Calculations with r2SCAN in the unnamed plane-wave code provided the Young's modulus and c-axis product of resistivity and mean free path of 7 crystals of space group P-6m2, which are listed in the table below.

```
crystal	Young's modulus (GPa)	c-axis product of resistivity and mean free path (×10⁻¹⁶ Ω m²)
W2MoC3	672.76	27.936
Mo2AlC	313.47	30.064
W2SiGe	299.89	13.592
Nb2SiC	197.12	36.272
BaAlSi	95.93	45.877
BaAlGe	89.44	42.462
SrCdSi	76.17	42.587
```

The table shows a tendency for the c-axis product of resistivity and mean free path to be smaller in crystals whose Young's modulus is higher. One counterexample is W2MoC3, whose Young's modulus of 672.76 GPa is higher than that of W2SiGe (299.89 GPa). Its c-axis product of resistivity and mean free path of 27.936 ×10⁻¹⁶ Ω m² is nevertheless larger than the 13.592 ×10⁻¹⁶ Ω m² found for W2SiGe. Among these crystals, BaAlSi has the largest c-axis product of resistivity and mean free path, at 45.877 ×10⁻¹⁶ Ω m², and W2SiGe the smallest, at 13.592 ×10⁻¹⁶ Ω m².